So we have 12 crystals that contain lithium. For each, the table shows the mean nearest-neighbour distance, elastic constant C11 and elastic constant C12, calculated with PET-MAD-S 1.6. The code was UPET.

```
crystal               mean nearest-neighbour distance (Å)  C11 (GPa)  C12 (GPa)
Li3Mg (Fm-3m)                                        3.01       19.4       15.7
LiNbP2 (R-3m)                                        2.56      127.1       19.7
Li3Zn (Fm-3m)                                        2.76       25.1       22.0
Li2MgPb (P6_3/mmc)                                   2.85       78.5       26.0
Li2AlCuAs2 (R3m)                                     2.46      142.7       34.6
Li3AgSe2 (R-3m)                                      2.53       66.3       37.8
Li8GeO6 (P6_3cm)                                     1.88      153.4       47.1
LiIn2Cd (F-43m)                                      3.07       27.9       47.2
Li4AgF5 (R-3m)                                       2.06      131.8       47.3
NaLiVBiO6 (R3)                                       1.94      190.8       84.8
NaLiCo2O4 (R-3m)                                     1.99      340.5       96.8
Li2TaNbN2Cl2 (P-6m2)                                 2.27      237.3      110.7
```

Now compare the mean nearest-neighbour distance with the elastic constant C11. A larger mean nearest-neighbour distance mostly comes with a lower elastic constant C11. The trend isn't perfect. Compare NaLiCo2O4 with Li8GeO6. Mean nearest-neighbour distance: 1.99 Å and 1.88 Å. Elastic constant C11: 340.5 GPa and 153.4 GPa. So NaLiCo2O4 has the larger mean nearest-neighbour distance, but its elastic constant C11 is higher.